### Formation energy and volume per atom computed for crystals that contain silver

I calculated the formation energy and volume per atom of 12 crystals that contain silver with PW91, using VASP, and the values are collected in the table below. Unlike the other columns, the mean atomic mass needs no calculation. The formula determines it.

| crystal | mean atomic mass (u) | formation energy (eV/atom) | volume per atom (Å³) |
|---|---|---|---|
| LaAgBiSb (P4/nmm) | 144.38 | -0.700 | 27.93 |
| AgPt3B (P6/mmm) | 140.78 | -0.210 | 15.02 |
| AgSn2 (fluorite) | 115.10 | 0.042 | 26.31 |
| In7Ag4Sn (P-43m) | 112.83 | -0.030 | 25.37 |
| InAg2Sn (Cmmm) | 112.32 | 0.045 | 21.88 |
| AgRhRu2 (P3m1) | 103.23 | 0.151 | 14.82 |
| AgMo (R-3m) | 101.91 | 0.504 | 16.59 |
| InAgSe2 (I-42d) | 95.16 | -0.433 | 28.93 |
| Cu5AgSn6 (R-3) | 94.82 | -0.006 | 20.16 |
| MgAg4Ge (P-6m2) | 88.07 | -0.026 | 18.17 |
| KIn2AgSe4 (I-4) | 86.56 | -0.618 | 32.13 |
| Co2AgRh (P3m1) | 82.16 | 0.186 | 13.57 |

KIn2AgSe4 comes out on top in volume per atom at 32.13 Å³, while Co2AgRh sits at the bottom with 13.57 Å³. There is a loose tendency for crystals with a larger volume per atom to have a lower formation energy. An exception I noticed is AgSn2: its volume per atom of 26.31 Å³ is above the 15.02 Å³ of AgPt3B, but its formation energy, 0.042 eV/atom, is higher than the -0.210 eV/atom I get for AgPt3B. Split by whether they contain indium, the crystals give mean volumes per atom of 27.08 Å³ (those 4) and 19.07 Å³ (the rest).